**Shear modulus, mean nearest-neighbour distance and longitudinal speed of sound in crystals of three elements, calculated values**

The shear modulus, mean nearest-neighbour distance and longitudinal speed of sound shown for these 8 crystals of three elements come from PET-OMAD-S calculations run in UPET.

| crystal | structure | shear modulus (GPa) | mean nearest-neighbour distance (Å) | longitudinal speed of sound (km/s) |
|---|---|---|---|---|
| ZrTi6N7 | R-3m | 158.4 | 2.1166 | 9.040 |
| Sc6As2S | C2/m | 46.2 | 2.6090 | 5.761 |
| MgCd2S3 | Imm2 | 16.6 | 2.4697 | 4.486 |
| SiGe4Sn3 | P-43m | 24.7 | 2.5134 | 4.066 |
| CsLiSe | P4/nmm | 13.8 | 2.9494 | 2.991 |
| Hg4Se3S | P-4m2 | 13.6 | 2.6159 | 2.963 |
| NaPt4Sb2 | R-3m | 16.0 | 2.6954 | 2.600 |
| Tl2SnSe3 | P-1 | 5.4 | 2.7340 | 1.816 |

The highest shear modulus is found for ZrTi6N7 and the lowest for Tl2SnSe3, with 158.4 GPa and 5.4 GPa. Crystals with a higher longitudinal speed of sound tend to have a higher shear modulus, though not in every case. Compared with SiGe4Sn3, MgCd2S3 has the higher longitudinal speed of sound (4.486 km/s against 4.066 km/s) and still the lower shear modulus (16.6 GPa against 24.7 GPa).